## Calculated densities for crystals of space group P4/mmm that contain oxygen

We calculated densities for 15 crystals of space group P4/mmm that contain oxygen with PBEsol in VASP, and the results are collected in the table below. The average atomic mass needs no calculation of this kind, since the formula fixes it.

```
crystal     density (g/cm³)  mean atomic mass (u)
KVO2                   4.06                    31
NaZr2AlO6              4.14                    33
BaMgO2                 4.91                    48
CaTi2SnO6              5.01                    35
Sr2YNbO6               5.20                    45
Sr2AlNiO6              5.47                    36
LiInO                  5.77                    46
CsNb2TlO7              6.22                    58
Ba2LaCu3O6             6.42                    58
Ba2MnFeO6              6.68                    48
La2ScBiO6              6.97                    63
La2AlFeO6              6.99                    46
CaCd2PbO4              7.38                    67
TiSnPb2O6              8.77                    68
FePb2BiO6              9.46                    78
```

Sorting by density mostly sorts by mean atomic mass as well: crystals with a higher density generally show a higher mean atomic mass. La2AlFeO6 and CsNb2TlO7 are a case where it does not hold. La2AlFeO6 has 6.99 g/cm³ for density and CsNb2TlO7 has 6.22 g/cm³, yet the mean atomic mass of La2AlFeO6 is lower, at 46 u against 58 u.

For CsNb2TlO7, the larger volume per atom (15.424 Å³, versus 10.841 Å³ for La2AlFeO6) is what makes it less dense, even though its atoms are heavier on average. If we split the table, the 3 crystals that contain lead come to 8.54 g/cm³ on average for density, and the remaining ones to 5.65 g/cm³. FePb2BiO6 comes out on top for density with 9.46 g/cm³, while KVO2 sits at the bottom with 4.06 g/cm³.

Whether all of these crystals can be made is not something these calculations reveal, and some of them have only been described on paper.